### Ionisation energy and minimum direct gap of films with (110) faces that contain arsenic

Here we compare 13 films with (110) faces that contain arsenic by their ionisation energy and minimum direct gap. All values come from calculations with PBE in GPAW 26.7.0. PBEsol provides the relaxed crystal structures that these calculations start from.

```
crystal,crystal structure,film,ionisation energy (eV),minimum direct gap (eV)
In5Sb2As3(110),–,"11 Å, Sb at the surface",4.4,0.44
AlGaInAs3(110),C222_1,16.5 Å,4.6,0.41
GaAs(110),zinc blende,10.0 Å,4.8,1.13
InAs(110),zinc blende,10.8 Å,4.8,0.68
CdGeAs2(110),I-42d,16.8 Å,4.9,0.57
CdSnAs2(110),I-42d,6.5 Å,4.9,0.59
Ga5As2P3(110),–,"10 Å, As at the surface",4.9,1.61
B3AsP2(110),–,"10 Å, As at the surface",5.0,1.76
Ga2InAs3(110),Cmc2_1,8.0 Å,5.1,1.35
AlAs(110),zinc blende,18.1 Å,5.2,1.53
BAs(110),zinc blende,6.8 Å,5.2,1.59
Al7As5P2(110),–,"14 Å, P at the surface",5.3,1.32
Cd2As2O7(110),C2/m,5.5 Å,7.3,2.10
```

Crystals with a larger minimum direct gap mostly have a higher ionisation energy as well. Compare Ga5As2P3(110) with Al7As5P2(110): the minimum direct gap is 1.61 eV for Ga5As2P3(110) and 1.32 eV for Al7As5P2(110), while the ionisation energy is 4.9 eV and 5.3 eV. So the crystal with the larger minimum direct gap here has the lower ionisation energy. Of all entries, Cd2As2O7(110) has the highest ionisation energy, at 7.3 eV, and In5Sb2As3(110) the lowest ionisation energy, at 4.4 eV.